## Table of mean nearest-neighbour distance, formation energy and elastic constant C11 for crystals that contain lithium

The table lists the mean nearest-neighbour distance, formation energy and elastic constant C11 of 17 crystals that contain lithium, calculated with SevenNet-l3i5 in SevenNet. Mean atomic masses are taken from the formulas, not from the calculations.

\begin{tabular}{lrrrrr}
\hline
crystal & structure & mean atomic mass (u) & mean nearest-neighbour distance (Å) & formation energy (eV/atom) & C11 (GPa) \\
\hline
LiSbTeSe & P3m1 & 83.8 & 2.887 & -0.53 & 49.91 \\
LiInSe & P4/mmm & 66.9 & 2.704 & -0.51 & 36.19 \\
NaLiS & half-Heusler & 20.7 & 2.685 & -1.15 & 62.75 \\
LiIn3P2Te2 & P-4m2 & 83.6 & 2.662 & -0.44 & 67.09 \\
LiPd & CsCl type & 56.7 & 2.600 & -0.43 & 66.57 \\
LiAlNi4Se8 & F-43m & 64.3 & 2.431 & -0.40 & 88.98 \\
LiNbS3 & R-3 & 39.2 & 2.419 & -0.98 & 69.39 \\
Li2NbSbS6 & R3 & 42.1 & 2.416 & -0.63 & 55.68 \\
LiNi2Si & P6\_3/mmc & 38.1 & 2.351 & -0.41 & 246.25 \\
SrLi4CS & P-6m2 & 22.8 & 2.300 & -0.18 & 12.99 \\
NaLiAl2S4 & P3m1 & 26.5 & 2.286 & -1.06 & 65.77 \\
NaLiBi2O6 & R3 & 54.4 & 2.157 & -1.17 & 145.11 \\
LiTa2AuO6 & R3 & 66.2 & 2.025 & -2.19 & 188.66 \\
LiTaO3 & R-3c & 47.2 & 2.002 & -2.70 & 274.68 \\
Li2NbBiO6 & R-3 & 41.2 & 1.999 & -1.82 & 210.43 \\
LiAg2AsO4 & I-42m & 45.2 & 1.963 & -0.98 & 92.83 \\
LiSmO2 & P6\_3/mmc & 47.3 & 1.953 & -2.74 & 167.96 \\
\hline
\end{tabular}

In most cases, the crystals with the higher elastic constant C11 have the smaller mean nearest-neighbour distance. Compare LiIn3P2Te2 with SrLi4CS: elastic constant C11 67.09 GPa against 12.99 GPa, mean nearest-neighbour distance 2.662 Å against 2.300 Å. The elastic constant C11 of LiIn3P2Te2 is higher, and still its mean nearest-neighbour distance is larger. LiNi2Si is a further exception: its elastic constant C11 is higher than that of LiAg2AsO4 (246.25 GPa against 92.83 GPa), yet its mean nearest-neighbour distance is larger (2.351 Å against 1.963 Å). The highest elastic constant C11 in the table belongs to LiTaO3, 274.68 GPa, the lowest to SrLi4CS, 12.99 GPa. The mean elastic constant C11 is 179.94 GPa among the 6 crystals that contain oxygen and 74.69 GPa among the rest.